Calculated mean nearest-neighbour distance and density for 19 crystals of three elements. Method PET-MAD-S 1.6, program UPET. The mean atomic mass column comes from the formula, not from the calculations.

```
crystal,mean nearest-neighbour distance (Å),mean atomic mass (u),density (g/cm³)
ZnSO4 (I-4),1.557,26.91,3.0
YScO3 (R3c),2.098,36.37,4.7
VCu3O4 (I-42m),1.861,38.20,5.5
MgBe2As2 (P-3m1),2.393,38.43,4.0
Zr2N2O (I4/mmm),2.044,45.29,4.2
ScAgO2 (P6_3/mmc),2.083,46.21,5.6
LuYF6 (P2/m),2.217,47.23,5.5
Zr3HfO8 (Amm2),2.066,48.35,7.1
MgHfO3 (cubic perovskite),2.194,50.16,6.3
GaInP2 (P4/mmm),2.662,61.62,5.4
Si2Ge5Sn (P-42m),2.457,67.25,4.7
CuAgS (P4/nmm),2.486,67.83,7.0
TiNbGa6 (C2/m),2.665,69.89,7.5
LiCdSn (P6_3/mmc),2.960,79.35,5.9
Al3InSb4 (Pm),2.686,85.35,4.6
TiTaMo6 (P4/mmm),2.746,100.56,10.5
Cu2PtRh (P4mm),2.558,106.27,13.5
Bi2TeS2 (I4_1md),2.673,121.94,5.8
HfTaIr6 (Fm-3m),2.773,189.09,20.8
```

In most rows a larger mean nearest-neighbour distance goes with a higher mean atomic mass. Exception: MgBe2As2 has the larger mean nearest-neighbour distance (2.393 Å vs 2.066 Å for Zr3HfO8), but its mean atomic mass is lower (38.43 u vs 48.35 u). TiTaMo6 and HfTaIr6 match closely in mean nearest-neighbour distance (2.746 Å vs 2.773 Å) while differing in mean atomic mass (100.56 u vs 189.09 u).